### Table of surface energy, density of states near the Fermi level and mean nearest-neighbour distance for films that contain silver

Consider 15 films that contain silver. For each of them, surface energy, density of states near the Fermi level and mean nearest-neighbour distance were calculated with PBE, using VASP, and the results are collected in the table.

| crystal | crystal structure | film | surface energy (J/m²) | DOS within 0.2 eV of the Fermi level (states/eV per atom) | mean nearest-neighbour distance (Å) |
|---|---|---|---|---|---|
| LiAg(10-10) | R-3m | 5.1 Å | 0.68 | 0.368 | 2.72 |
| Al3CoNiAg(11-20) | P3m1 | 6.3 Å | 1.28 | 0.669 | 2.51 |
| CuAgO2(010) | C2/m | 7.1 Å | 1.41 | 0.735 | 1.94 |
| LiAg2(0001) | P-3m1 | 20.4 Å | 0.55 | 0.287 | 2.76 |
| Ag2Au(10-11) | CdI2 type | 7.2 Å | 0.73 | 0.344 | 2.91 |
| CoCuAg(010) | P2_1/m | 6.7 Å | 1.19 | 0.829 | 2.46 |
| Ca2AgSi(010) | Amm2 | 7.8 Å | 0.70 | 0.594 | 2.81 |
| Ag3As(0001) | P6_3/mmc | 4.8 Å | 0.57 | 0.335 | 2.87 |
| CuAgS2(010) | P2_1/c | 9.3 Å | 0.76 | 0.664 | 2.29 |
| AgPt(10-10) | R-3m | 5.7 Å | 1.36 | 0.675 | 2.74 |
| MgNi2AgGe2(100) | Pmn2_1 | 8.1 Å | 1.06 | 0.533 | 2.47 |
| CuAg2Sn(100) | Pmmn | 4.7 Å | 0.63 | 0.518 | 2.81 |
| InAgSn(11-20) | P3m1 | 5.1 Å | 0.40 | 0.522 | 2.93 |
| LiMg2Ag(110) | Heusler | 7.1 Å | 0.79 | 0.530 | 2.85 |
| InAg2(11-20) | R-3m | 7.8 Å | 0.48 | 0.331 | 2.87 |

Of all entries, CoCuAg(010) shows the highest density of states near the Fermi level (0.829 states/eV per atom), while LiAg2(0001) shows the lowest (0.287 states/eV per atom). As a rule, though not without exceptions, a higher surface energy goes together with a higher density of states near the Fermi level in this table. Compare Ag2Au(10-11) with InAgSn(11-20). With 0.73 J/m² against 0.40 J/m², Ag2Au(10-11) has the higher surface energy, and still its density of states near the Fermi level is lower: 0.344 states/eV per atom against 0.522 states/eV per atom. AgPt(10-10) and CoCuAg(010) do not follow the tendency either. Here AgPt(10-10) has the higher surface energy, at 1.36 J/m² against 1.19 J/m² for CoCuAg(010), while its density of states near the Fermi level is lower, with 0.675 states/eV per atom against 0.829 states/eV per atom.